Crystals of space group P-43m: minimum optical phonon frequency, maximum zone-centre phonon frequency without LO shift and band gap

Calculations with LDA in VASP gave the minimum optical phonon frequency, maximum zone-centre phonon frequency without LO shift and band gap of 15 crystals of space group P-43m. The table shows the results.

| crystal | min. optical phonon at Γ (cm⁻¹) | max. phonon at Γ, no LO shift (cm⁻¹) | band gap (eV) |
|---|---|---|---|
| Si3SnC4 | 221.4 | 796.73 | 1.735 |
| AlB3P4 | 212.0 | 704.57 | 0.812 |
| Ta4GeC3 | 95.9 | 700.20 | 0.000 |
| Ga3InN4 | 151.7 | 668.14 | 1.166 |
| Si4GeC3 | 200.7 | 660.82 | 0.000 |
| Nb4GeC3 | 113.8 | 652.38 | 0.000 |
| Mn4N | 93.1 | 586.01 | 0.000 |
| AlGa3P4 | 101.4 | 436.85 | 1.427 |
| Si3Ge5 | 82.9 | 404.17 | 0.303 |
| AlIn3P4 | 64.2 | 401.22 | 1.233 |
| Na2Mg3Te4 | 53.1 | 282.30 | 2.102 |
| In4Sb3P | 43.9 | 281.35 | 0.000 |
| Na2Ca3Te4 | 35.1 | 232.52 | 2.830 |
| Cd4Te3Se | 35.0 | 174.19 | 0.471 |
| ZnCd3Te4 | 38.9 | 173.46 | 0.758 |

Crystals that contain germanium number 4. On average their band gap is 0.076 eV, against 1.139 eV for the others. Knowing the band gap of a crystal here says little about its maximum zone-centre phonon frequency without LO shift.